Table: electron affinity and band gap of films with (010) faces

Below are 6 films with (010) faces. For each one, the table gives electron affinity and band gap. The values come from PBE+D3(BJ) calculations in VASP. The crystal structures were relaxed beforehand with r2SCAN.

| crystal | crystal structure | film | electron affinity (eV) | band gap (eV) |
|---|---|---|---|---|
| NaHO(010) | P2_1/m | 10.1 Å | 1.51 | 2.7 |
| Zn2SiO4(010) | Pbam | 14.0 Å | 3.49 | 2.0 |
| Zn2BeTeS2(010) | Imm2 | 3.9 Å | 2.75 | 1.9 |
| AlGa2Sb2As(010) | Imm2 | 8.6 Å | 3.93 | 0.7 |
| AlGaIn4As6(010) | Cm | 18.9 Å | 4.28 | 0.5 |
| SiGeSnN4(010) | P2_1/m | 4.7 Å | 5.62 | 0.2 |

The electron affinity ranges from 1.51 eV for NaHO(010) to 5.62 eV for SiGeSnN4(010). As a rule, a larger electron affinity comes with a smaller band gap. The rule is not strict. Compare Zn2SiO4(010) with Zn2BeTeS2(010). Zn2SiO4(010) has the larger electron affinity: 3.49 eV against 2.75 eV. Its band gap is larger, though: 2.0 eV against 1.9 eV.